# Table of minimum direct gaps for crystals that contain sulfur

Below are 6 crystals that contain sulfur. We calculated their minimum direct gaps with PW91, using Quantum ESPRESSO. Before these calculations, the structures were relaxed with a different method, PBE+D3(BJ). No calculation is needed for the mean atomic mass. The formula gives it.

```
crystal   structure  minimum direct gap (eV)  mean atomic mass (u)
Al2SeS        P-3m1                    2.359                  41.2
Ga2SeS        P-3m1                    1.172                  62.6
WMoSe2S2       P3m1                    1.446                  83.6
In2SeS       P6_3mc                    0.543                  85.2
In2SeS        P-3m1                    0.525                  85.2
Sb2Te2S         R3m                    0.475                 106.2
```

Compare the mean atomic mass and minimum direct gap columns. Mostly, where the mean atomic mass is higher, the minimum direct gap is smaller. Compare WMoSe2S2 (mean atomic mass 83.6 u, minimum direct gap 1.446 eV) with Ga2SeS (mean atomic mass 62.6 u, minimum direct gap 1.172 eV). WMoSe2S2 has the higher mean atomic mass, yet the larger minimum direct gap. WMoSe2S2 and In2SeS (P6_3mc) have almost the same mean atomic mass, 83.6 u and 85.2 u. Their minimum direct gap differs clearly: 1.446 eV for WMoSe2S2, 0.543 eV for In2SeS (P6_3mc). The minimum direct gap is largest for Al2SeS (2.359 eV) and smallest for Sb2Te2S (0.475 eV).